# A look at distance to the site's neighbours and change in volume per atom in point defects in crystals that contain phosphorus

Calculations with SevenNet-0 in SevenNet 0.13.0 give the distance to the site's neighbours and change in volume per atom of 17 point defects in crystals that contain phosphorus, collected in the table below.

| crystal | crystal structure | defect | mean distance to neighbours (Å) | change in volume (%) |
|---|---|---|---|---|
| GaP | I-4m2 | 25% Sn, +2.4% biaxial strain in the (001) plane | 2.58 | 4.49 |
| AlIn3P4 | P-42m | 25% Se, −2.4% biaxial strain in the (001) plane | 2.63 | 2.64 |
| Al2AsP | Pm | Te-doped, cell of 24 atoms | 2.66 | 1.46 |
| Sn4As3P | Pm-3m | Sb-doped, cell of 32 atoms | 2.98 | 1.38 |
| AlGa2P3 | P3m1 | Cd-doped, cell of 36 atoms | 2.53 | 1.37 |
| Al2Ga4AsP5 | Cm | 8.33% Sn | 2.55 | 1.14 |
| In2SbP | R3m | 12.5% Sn | 2.79 | 0.95 |
| Sr2ZnP2 | Ibam | Si-doped, cell of 30 atoms | 2.52 | 0.85 |
| InP | I-4m2 | Si-doped, −1.5% biaxial strain in the (001) plane, cell of 32 atoms | 2.58 | 0.54 |
| GaIn2P3 | P3m1 | 4.17% Si | 2.50 | 0.36 |
| Na3PSe4 | P-42_1c | Ge-doped, cell of 32 atoms | 2.39 | 0.21 |
| Al2InPN2 | P3m1 | C-doped, cell of 24 atoms | 1.94 | 0.15 |
| CeRuPO | P4/nmm | 12.5% N | 2.31 | 0.13 |
| Al3AsPN | P3m1 | Ge-doped, cell of 48 atoms | 2.49 | -0.06 |
| Al4In3As3P4 | R3m | Se-doped, cell of 42 atoms | 2.54 | -0.09 |
| Ga2SbP | R3m | Si-doped, cell of 32 atoms | 2.51 | -0.20 |
| AlInP2 | R3m | Si-doped, cell of 28 atoms | 2.30 | -2.70 |

Looking at distance to the site's neighbours alone, Sb-doped Sn4As3P leads with 2.98 Å, and C-doped Al2InPN2 trails with 1.94 Å. Where the distance to the site's neighbours is larger, the change in volume per atom is mostly larger too. The tendency has exceptions, among them Se-doped Al4In3As3P4 and GaIn2P3 with 4.17% Si. Although the distance to the site's neighbours of Se-doped Al4In3As3P4 is larger, at 2.54 Å against 2.50 Å, its change in volume per atom is smaller: -0.09 % against 0.36 %. GaP with 25% Sn and Se-doped Al4In3As3P4 have nearly the same distance to the site's neighbours, 2.58 Å and 2.54 Å, but clearly different changes in volume per atom: 4.49 % and -0.09 %.